We calculated the ionisation energy and band gap of 11 films that contain germanium with r2SCAN+rVV10, running the calculations in VASP. The table gathers the results. Before these calculations, the crystal structures had been relaxed with a different method, r2SCAN.

\begin{tabular}{lrrrr}
\hline
crystal & crystal structure & film & ionisation energy (eV) & band gap (eV) \\
\hline
GeO2(110) & rutile & 15.6 Å & 8.2 & 2.14 \\
ZrGeO4(010) & Cmmm & 6.7 Å & 7.8 & 2.34 \\
TiGeO4(001) & P2\_1/c & 9.8 Å & 7.1 & 2.40 \\
Sc2HfGeO7(010) & Cm & 4.4 Å & 6.0 & 3.82 \\
GeSnSeS(11-20) & R3m & 8.0 Å & 4.9 & 1.06 \\
SiGe(110) & zinc blende & 5.9 Å, H-capped & 4.9 & 1.76 \\
SiGe2C(11-20) & P3m1 & 7.1 Å & 4.8 & 0.27 \\
Ge3Sn(11-20) & R3m & 6.3 Å, H-capped & 4.7 & 1.30 \\
SiGe2(100) & Imma & 7.9 Å, H-capped & 4.6 & 1.42 \\
SiGe3(100) & C2/m & 19.5 Å, H-capped & 4.5 & 0.91 \\
Ge2Sn(100) & C2/m & 18.9 Å, H-capped & 4.3 & 0.21 \\
\hline
\end{tabular}

Start by finding the ends of the range. GeO2(110) has the highest ionisation energy in the table, 8.2 eV, and Ge2Sn(100) has the lowest ionisation energy, 4.3 eV. In this table, band gap and ionisation energy tend to move in the same direction, with a larger band gap in most cases pairing with a higher ionisation energy. The trend breaks for Sc2HfGeO7(010) and GeO2(110): Sc2HfGeO7(010) has a larger band gap (3.82 eV, against 2.14 eV for GeO2(110)), but the ionisation energy of Sc2HfGeO7(010) is lower, at 6.0 eV against 8.2 eV. SiGe2(100) and GeSnSeS(11-20) break the trend as well: SiGe2(100) has the larger band gap (1.42 eV against 1.06 eV), yet its ionisation energy of 4.6 eV is lower than the 4.9 eV of GeSnSeS(11-20).